We calculated the formation energy, density and mean nearest-neighbour distance of 12 crystals of space group P-6m2 that contain germanium with PBE, using VASP, and collected the results in the table. The formula alone determines the mean atomic mass, so that column is not a result of the calculations.

| crystal | formation energy (eV/atom) | density (g/cm³) | mean nearest-neighbour distance (Å) | mean atomic mass (u) |
|---|---|---|---|---|
| CdAu2Pt2Ge | -0.096 | 15.37 | 2.7207 | 161.52 |
| Au4Si3Ge3 | 0.139 | 9.22 | 2.6380 | 109.00 |
| Ge2PbC | 0.655 | 6.97 | 2.2028 | 91.12 |
| Ru8SiGe3 | 0.037 | 10.36 | 2.5212 | 87.88 |
| CdNi2Cu2Ge | 0.011 | 8.77 | 2.4882 | 71.59 |
| MoGeCS | 0.343 | 6.70 | 2.2993 | 53.16 |
| HfGeO4 | -2.430 | 3.34 | 1.8092 | 52.52 |
| In2CdGeO6 | -1.293 | 6.18 | 2.0159 | 51.07 |
| Ni3GeS4O | -0.232 | 4.66 | 2.2003 | 43.66 |
| MgIn2GeO6 | -1.684 | 5.71 | 1.9832 | 42.26 |
| MgGeN2 | -0.127 | 4.58 | 2.0431 | 31.24 |
| TiGeO4 | -2.260 | 2.17 | 1.7777 | 30.75 |

Ge2PbC has the highest formation energy, 0.655 eV/atom, and HfGeO4 the lowest, -2.430 eV/atom. In most cases a crystal with a higher formation energy than another also has a larger mean nearest-neighbour distance. An exception is Ge2PbC: its formation energy is higher than that of CdAu2Pt2Ge (0.655 eV/atom against -0.096 eV/atom), yet its mean nearest-neighbour distance is smaller (2.2028 Å against 2.7207 Å). Mean formation energy: -1.580 eV/atom for the 5 crystals that contain oxygen, 0.137 eV/atom for all others.